For this report I calculated the density, minimum optical phonon frequency and lattice parameter a of 7 crystals with the fluorite structure that contain oxygen, using r2SCAN in VASP 6.6.1, and the results are gathered in the table below.

| crystal | density (g/cm³) | min. optical phonon at Γ (cm⁻¹) | a (Å) |
|---|---|---|---|
| TiO2 | 4.8 | 104.32 | 4.801 |
| ZrO2 | 6.2 | 244.36 | 5.090 |
| HfO2 | 11.0 | 244.67 | 5.032 |
| CeO2 | 7.1 | 270.93 | 5.436 |
| ThO2 | 10.0 | 272.80 | 5.602 |
| SnO2 | 7.7 | 319.81 | 5.075 |
| AmO2 | 11.8 | 343.13 | 5.373 |

AmO2 comes out with the highest density in the table, 11.8 g/cm³, whilst TiO2 has the lowest density, 4.8 g/cm³. In most cases a higher density goes with a higher minimum optical phonon frequency.

HfO2 and SnO2 are a case where the tendency fails, since HfO2 has the higher density (11.0 g/cm³ compared with 7.7 g/cm³) but a minimum optical phonon frequency that is lower (244.67 cm⁻¹ compared with 319.81 cm⁻¹). The density increases steadily along the series TiO2 4.8 g/cm³, ZrO2 6.2 g/cm³, HfO2 11.0 g/cm³, in which a single element is swapped for the one below it in the periodic table.